### Point defects in crystals that contain selenium: calculated defect formation energy, maximum shift of a host atom and outward shift of the neighbours

This screening covered 9 point defects in crystals that contain selenium. Their defect formation energy, maximum shift of a host atom and outward shift of the neighbours were computed with PBE+D3(BJ) in the unnamed code and are collected in the table.

| crystal | crystal structure | defect | defect formation energy (eV) | max. shift of a host atom (Å) | mean outward shift of neighbours (Å) |
|---|---|---|---|---|---|
| Mo4TeSe7 | P3m1 | Te-on-Mo antisite (site 4 of 4), cell of 48 atoms | 5.15 | 0.394 | 0.19 |
| ZrHfTe2Se2 | P3m1 | Hf vacancy, cell of 23 atoms | 4.83 | 0.370 | 0.06 |
| Ti2SeS3 | P3m1 | S vacancy (site 3 of 3), cell of 23 atoms | 3.07 | 0.160 | 0.16 |
| GaSe | R3m | Ga-on-Se antisite (site 1 of 2), +2% biaxial strain in the (0001) plane, cell of 28 atoms | 3.94 | 0.153 | 0.09 |
| TiPt3Se7S | Pm | S-on-Pt antisite (next to 2 S and 4 Se), cell of 24 atoms | 1.81 | 0.086 | 0.06 |
| In4TeSeS2 | P3m1 | In-on-S antisite (site 1 of 2), cell of 32 atoms | 2.72 | 0.079 | 0.04 |
| WSe2 | P6_3/mmc | W vacancy, cell of 23 atoms | 3.17 | 0.051 | -0.04 |
| W2SeS3 | Pmm2 | S-on-Se antisite, cell of 24 atoms | -0.62 | 0.023 | -0.02 |
| WMo3SeS7 | P3m1 | Mo-on-W antisite, cell of 48 atoms | -0.19 | 0.006 | 0.00 |

At the two ends of the defect formation energy range stand the Te-on-Mo antisite in Mo4TeSe7, at the top with 5.15 eV, and the S-on-Se antisite in W2SeS3, at the bottom with -0.62 eV. Sorting the table by defect formation energy shows the maximum shift of a host atom mostly increasing along with it. The W vacancy in WSe2 goes against the trend when set beside the S-on-Pt antisite in TiPt3Se7S. Its defect formation energy is higher, 3.17 eV against 1.81 eV, while its maximum shift of a host atom is smaller, 0.051 Å against 0.086 Å. Mean defect formation energy: 1.36 eV for the 5 crystals that contain sulfur, 4.27 eV for all others. Each defect is neutral, and its energy is for atoms exchanged with the pure elements.